Films with (10-10) faces and their calculated mean nearest-neighbour distance and surface energy

The table summarizes the mean nearest-neighbour distance and surface energy computed for 9 films with (10-10) faces, using the PET-OMat-S method as implemented in UPET.

| crystal | crystal structure | film | mean nearest-neighbour distance (Å) | surface energy (J/m²) |
|---|---|---|---|---|
| Sr(10-10) | hcp | 14.5 Å | 4.2019 | 0.3 |
| Ni3C(10-10) | R-3c | 3.9 Å | 1.8150 | 2.2 |
| Hf3CN2(10-10) | P-3m1 | 11.2 Å | 2.1725 | 2.5 |
| Nb6C5N(10-10) | P-31m | 9.2 Å | 2.1431 | 3.0 |
| Mn2P(10-10) | P-62m | 20.8 Å | 2.3177 | 2.0 |
| Co2Pd(10-10) | P6_3/mmc | 7.2 Å | 2.4196 | 1.9 |
| PtRh(10-10) | R-3m | 3.9 Å | 2.6302 | 2.0 |
| NiTe2(10-10) | CdI2 type | 10.0 Å | 2.5370 | 0.4 |
| Fe2Co3Ge(10-10) | P-3m1 | 10.3 Å | 2.3886 | 2.1 |

The upper end of the mean nearest-neighbour distance range is occupied by Sr(10-10) (4.2019 Å) and the lower end by Ni3C(10-10) (1.8150 Å). A broad inverse correlation between surface energy and mean nearest-neighbour distance is observed, with a higher surface energy mostly going together with a smaller mean nearest-neighbour distance. One counterexample is found in PtRh(10-10), whose surface energy is higher than that of Co2Pd(10-10) (2.0 J/m² against 1.9 J/m²) while its mean nearest-neighbour distance is larger (2.6302 Å against 2.4196 Å).